Mean nearest-neighbour distance, Poisson's ratio, longitudinal speed of sound and Young's modulus calculated for crystals of space group F-43m

This memo collects calculated mean nearest-neighbour distance, Poisson's ratio, longitudinal speed of sound and Young's modulus for 7 crystals of space group F-43m. The calculations were run with PET-OMat-S in UPET 0.3.1.

```
crystal,mean nearest-neighbour distance (Å),Poisson's ratio,longitudinal speed of sound (km/s),Young's modulus (GPa)
ReTeS,2.51,0.254,3.827,106.5
BeWO4,1.66,0.342,5.922,77.5
Fe2CoSn,2.59,0.297,5.068,173.6
Cu6BiPS8,2.26,0.372,4.377,50.9
AlCo4W,2.45,0.310,5.792,253.1
TaCo4W,2.49,0.282,5.374,304.0
Co4WMo,2.47,0.258,5.646,311.1
```

The Poisson's ratio and the mean nearest-neighbour distance mostly move in opposite directions. A crystal with a higher Poisson's ratio usually has a smaller mean nearest-neighbour distance. One exception: Fe2CoSn has a higher Poisson's ratio than Co4WMo (0.297 against 0.258), while the mean nearest-neighbour distance of Fe2CoSn is larger (2.59 Å against 2.47 Å).